The table collects calculated maximum gap near the Fermi level and maximum atomic spin moment for 17 point defects in crystals that contain oxygen. The method was vdW-DF-C09, and the program SIESTA. The geometries were not relaxed with the method used here but beforehand with r2SCAN.

```
crystal     crystal structure                        defect  max. gap near the Fermi level (eV)  max. spin moment of an atom (μB)
MnGeO3                    R-3    Au-doped, cell of 40 atoms                               0.958                             4.476
LuYTa2O8                   C2    Ir-doped, cell of 24 atoms                               1.451                             1.028
ZrHfSi2O8                  Cm                       12.5% V                               1.905                             0.921
Y2O3                    P-3m1                       16.7% N                               3.129                             0.781
Ba2ZrPbO6                I4/m                       16.7% N                               0.873                             0.713
ZrHf3O8                  Amm2    Ta-doped, cell of 24 atoms                               3.792                             0.674
Mg3Zn2CdO6               P31m    Cu-doped, cell of 36 atoms                               0.577                             0.570
ScZnInO4                  R3m  In vacancy, cell of 27 atoms                               2.035                             0.570
K2MoO4                   C2/m    Sr-doped, cell of 28 atoms                               3.623                             0.553
Sc2AlGaO6                  R3  Al vacancy, cell of 39 atoms                               3.836                             0.520
ScZnGaO4                  R3m  Zn vacancy, cell of 27 atoms                               2.491                             0.492
Li3TaO4                 I-43m    Zn-doped, cell of 32 atoms                               3.220                             0.372
MgZnO2                    R3m  Mg vacancy, cell of 27 atoms                               1.975                             0.372
Na2MgC2O6                 R-3    Pb-doped, cell of 44 atoms                               2.553                             0.350
SiO2                   P3_221    Ga-doped, cell of 27 atoms                               5.282                             0.206
CaMgC2O6                  R-3    Ga-doped, cell of 40 atoms                               4.607                             0.199
LaYO3                     R32    Ba-doped, cell of 30 atoms                               3.820                             0.120
```

There is a tendency for maximum gap near the Fermi level and maximum atomic spin moment to run in opposite directions: a larger maximum gap near the Fermi level generally comes with a smaller maximum atomic spin moment. The tendency has exceptions. One is Ta-doped ZrHf3O8, which has a larger maximum gap near the Fermi level than the Mg vacancy in MgZnO2 (3.792 eV against 1.975 eV) but a maximum atomic spin moment of 0.674 μB, larger than the 0.372 μB of the Mg vacancy in MgZnO2.

Likewise, ZrHfSi2O8 with 12.5% V and Cu-doped Mg3Zn2CdO6 do not follow the pattern. The maximum gap near the Fermi level of ZrHfSi2O8 with 12.5% V is larger than that of Cu-doped Mg3Zn2CdO6 (1.905 eV and 0.577 eV respectively), whereas its maximum atomic spin moment is larger (0.921 μB against 0.570 μB). The mean maximum gap near the Fermi level is 1.770 eV for the 4 crystals that contain zinc and 3.004 eV for the rest of the table. No crystal in the table exceeds Ga-doped SiO2 in maximum gap near the Fermi level, which reaches 5.282 eV there, and none falls below Cu-doped Mg3Zn2CdO6, at 0.577 eV.